Substitution energy and distance to the site's neighbours across point defects in crystals that contain antimony

The substitution energy and distance to the site's neighbours of 10 point defects in crystals that contain antimony were calculated with MACE-MPA-0 in MACE 0.3.16 and are gathered in the table that follows.

| crystal | crystal structure | defect | substitution energy (eV) | mean distance to neighbours (Å) |
|---|---|---|---|---|
| Ga2SbAs | P3m1 | Si-doped, cell of 36 atoms | 1.027 | 2.5420 |
| In3SbAs2 | I-4m2 | Si-doped, cell of 30 atoms | 0.804 | 2.5794 |
| Al2In3Sb4As | Cm | Si-doped, cell of 30 atoms | 0.946 | 2.5859 |
| Al3Ga3SbAs5 | P3m1 | Sn-doped, cell of 48 atoms | 0.942 | 2.6510 |
| GaInSb2 | R3m | Pb-doped, cell of 32 atoms | 0.717 | 2.9340 |
| SbS2 | – | Bi-doped, sheet, cell of 30 atoms | 0.918 | 2.9353 |
| BaCaSb4 | Pm | Bi-doped, cell of 24 atoms | 0.079 | 3.0350 |
| Zr10Al3Sb3 | P-62m | Ga-doped, cell of 32 atoms | −0.387 | 3.0423 |
| Sb4Te3S3 | – | Br-doped, sheet, cell of 20 atoms | −0.607 | 3.2013 |
| ThSbTe | P4/nmm | Ba-doped, cell of 24 atoms | −0.225 | 3.4369 |

As a rule, though with exceptions, a crystal whose substitution energy is higher has a smaller distance to the site's neighbours. Among the crystals that break the pattern are Sn-doped Al3Ga3SbAs5 and Si-doped In3SbAs2, where a higher substitution energy for Sn-doped Al3Ga3SbAs5 (0.942 eV against 0.804 eV) goes with a larger distance to the site's neighbours (2.6510 Å against 2.5794 Å).